**Crystals with the rutile structure: band gap, mean nearest-neighbour distance, density and lattice parameter c**

For 7 crystals with the rutile structure, band gap, mean nearest-neighbour distance, density and lattice parameter c were calculated with rev-vdW-DF2 using CP2K. The results are given below.

```json
[
  {"crystal": "IrSe2", "band gap (eV)": 0.00, "mean nearest-neighbour distance (Å)": 2.470, "density (g/cm³)": 9.2, "c (Å)": 3.93},
  {"crystal": "Zr2N", "band gap (eV)": 0.00, "mean nearest-neighbour distance (Å)": 2.269, "density (g/cm³)": 6.7, "c (Å)": 3.31},
  {"crystal": "IrS2", "band gap (eV)": 0.00, "mean nearest-neighbour distance (Å)": 2.328, "density (g/cm³)": 8.0, "c (Å)": 3.71},
  {"crystal": "SnO2", "band gap (eV)": 0.38, "mean nearest-neighbour distance (Å)": 2.096, "density (g/cm³)": 6.5, "c (Å)": 3.29},
  {"crystal": "GeO2", "band gap (eV)": 1.04, "mean nearest-neighbour distance (Å)": 1.906, "density (g/cm³)": 5.9, "c (Å)": 2.93},
  {"crystal": "TiO2", "band gap (eV)": 1.78, "mean nearest-neighbour distance (Å)": 1.957, "density (g/cm³)": 4.2, "c (Å)": 2.97},
  {"crystal": "SiO2", "band gap (eV)": 5.04, "mean nearest-neighbour distance (Å)": 1.777, "density (g/cm³)": 4.2, "c (Å)": 2.70}
]
```

Going down the group in the series SiO2 4.2 g/cm³, GeO2 5.9 g/cm³, SnO2 6.5 g/cm³, the density increases monotonically. Density and band gap tend to move in opposite directions in this table. Mean density: 5.2 g/cm³ for the 4 crystals that contain oxygen, 8.0 g/cm³ for the remaining crystals.